## Mean nearest-neighbour distances for a set of crystals that contain tin

For 15 crystals that contain tin, the mean nearest-neighbour distances were calculated with PET-MAD-S 1.6 using UPET. The values are given below. No calculation is needed for the mean atomic mass, which is fixed by the formula of each crystal.

<table>
<tr><th>crystal</th><th>structure</th><th>mean atomic mass (u)</th><th>mean nearest-neighbour distance (Å)</th></tr>
<tr><td>SrCaHgSn</td><td>I-4m2</td><td>112</td><td>3.39</td></tr>
<tr><td>Cs2SnI5Br</td><td>I4mm</td><td>122</td><td>3.10</td></tr>
<tr><td>CuAg5Sn6</td><td>R-3</td><td>110</td><td>2.73</td></tr>
<tr><td>GeSn</td><td>P3m1</td><td>96</td><td>2.64</td></tr>
<tr><td>SiSn</td><td>zinc blende</td><td>73</td><td>2.61</td></tr>
<tr><td>CdSnAsP</td><td>R3m</td><td>84</td><td>2.54</td></tr>
<tr><td>Ge3Sn</td><td>P-3m1</td><td>84</td><td>2.52</td></tr>
<tr><td>Si2Sn</td><td>I4_1/amd</td><td>58</td><td>2.46</td></tr>
<tr><td>Si4Sn</td><td>Imma</td><td>46</td><td>2.42</td></tr>
<tr><td>CdCu2SnS4</td><td>I-4</td><td>61</td><td>2.35</td></tr>
<tr><td>Si5Ge4SnC2</td><td>Pm</td><td>48</td><td>2.16</td></tr>
<tr><td>HfSnO4</td><td>P2_12_12</td><td>60</td><td>2.03</td></tr>
<tr><td>PtSi2SnC2</td><td>P3m1</td><td>66</td><td>2.03</td></tr>
<tr><td>AuSn2PO6</td><td>Pmm2</td><td>56</td><td>1.89</td></tr>
<tr><td>RbSn2P3O12</td><td>R-3</td><td>34</td><td>1.66</td></tr>
</table>

On the whole, mean atomic mass increases along with mean nearest-neighbour distance: where the mean nearest-neighbour distance is larger, the mean atomic mass is usually higher too. An exception is found for Si4Sn and HfSnO4: Si4Sn has the larger mean nearest-neighbour distance of the two (2.42 Å against 2.03 Å), yet its mean atomic mass is lower (46 u against 60 u).